Below are 7 crystals that contain tellurium. For each one the table gives the minimum direct gap and effective hole mass, as calculated with PW91 in VASP.

| crystal | structure | minimum direct gap (eV) | hole mass (mₑ) |
|---|---|---|---|
| Zn6Te2Se3S | P3m1 | 0.33 | 0.21 |
| Zn3TeSeS | P3m1 | 0.33 | 0.20 |
| SrLi3GaTe4 | P-43m | 0.71 | 0.89 |
| GeTe | R3m | 0.76 | 0.20 |
| PbTe | rock salt | 0.81 | 0.12 |
| CdPb5Te6 | C2/m | 0.94 | 0.18 |
| BeTe | zinc blende | 3.64 | 0.29 |

There is no obvious link between effective hole mass and minimum direct gap among these crystals.